# Crystals of three elements: effective electron mass, mean nearest-neighbour distance and minimum direct gap

Listed below are 10 crystals of three elements with their effective electron mass, mean nearest-neighbour distance and minimum direct gap, as obtained from vdW-DF-C09 calculations in SIESTA. The mean atomic mass is not a calculated result but follows directly from the chemical formula.

```
crystal          structure  electron mass (mₑ)  mean atomic mass (u)  mean nearest-neighbour distance (Å)  minimum direct gap (eV)
Mg3ZnO4               C2/m               0.303                 25.29                               2.1128                     3.65
Si3SnO8               C2/m               0.361                 27.58                               1.8189                     2.81
ScGaO3                 R3c               0.475                 32.54                               1.9682                     3.72
Mg4CdS5              I-4m2               0.248                 36.99                               2.4693                     2.74
Sr2ZnN2             I4/mmm               0.328                 53.73                               2.1138                     0.69
ZrHfO4               P-4m2               0.816                 55.62                               2.0752                     4.24
Hf3Ge3N8                R3               0.272                 61.82                               1.9134                     1.27
Ge4Se3S                 Pm               0.199                 69.94                               2.5690                     0.92
Cd4HgS5                 Cm               0.095                 81.05                               2.5164                     0.82
HfPbO3    cubic perovskite               0.266                 86.74                               2.2344                     2.40
```

In general, a larger mean nearest-neighbour distance goes with a smaller effective electron mass in this table, although the relation does not hold for every pair. One deviation is found for Sr2ZnN2 and Hf3Ge3N8. The mean nearest-neighbour distance is 2.1138 Å for Sr2ZnN2 and 1.9134 Å for Hf3Ge3N8, while the effective electron mass is 0.328 mₑ and 0.272 mₑ, so the effective electron mass of Sr2ZnN2 is larger despite its larger mean nearest-neighbour distance.